### Computed bulk modulus, lattice parameter b and Young's modulus for crystals of space group Pm that contain nitrogen

We calculated the bulk modulus, lattice parameter b and Young's modulus of 14 crystals of space group Pm that contain nitrogen. The calculations used PBE and were run in VASP.

```
crystal     bulk modulus (GPa)  b (Å)  Young's modulus (GPa)
AlGaB2N4                 235.0  2.886                  330.4
GaAl3N4                  189.0  3.150                  290.2
Al2GaInN4                166.3  3.246                  234.2
Al4PN3                   146.9  3.299                  210.0
Si3Ge2SnN8               153.7  3.068                  205.5
Si2Ge3SnN8               167.5  3.102                  194.4
AlInB2N4                 177.0  2.764                  191.7
ScAl2InN4                154.6  3.323                  190.6
AlGaIn2N4                144.5  3.367                  185.4
Al3BP2N2                 135.7  3.377                  183.0
Al3GaP2N2                119.5  3.493                  168.5
Sc2AlGaN4                149.8  3.355                  160.8
Al3InP2N2                110.2  3.584                  145.9
Ga2In2AsN3               104.8  3.583                  128.6
```

The Young's modulus ranges from 128.6 GPa for Ga2In2AsN3 to 330.4 GPa for AlGaB2N4. Crystals with a higher bulk modulus mostly have a higher Young's modulus as well. An exception to the trend: AlInB2N4 has a higher bulk modulus than Al4PN3 (177.0 GPa against 146.9 GPa), but a lower Young's modulus (191.7 GPa against 210.0 GPa).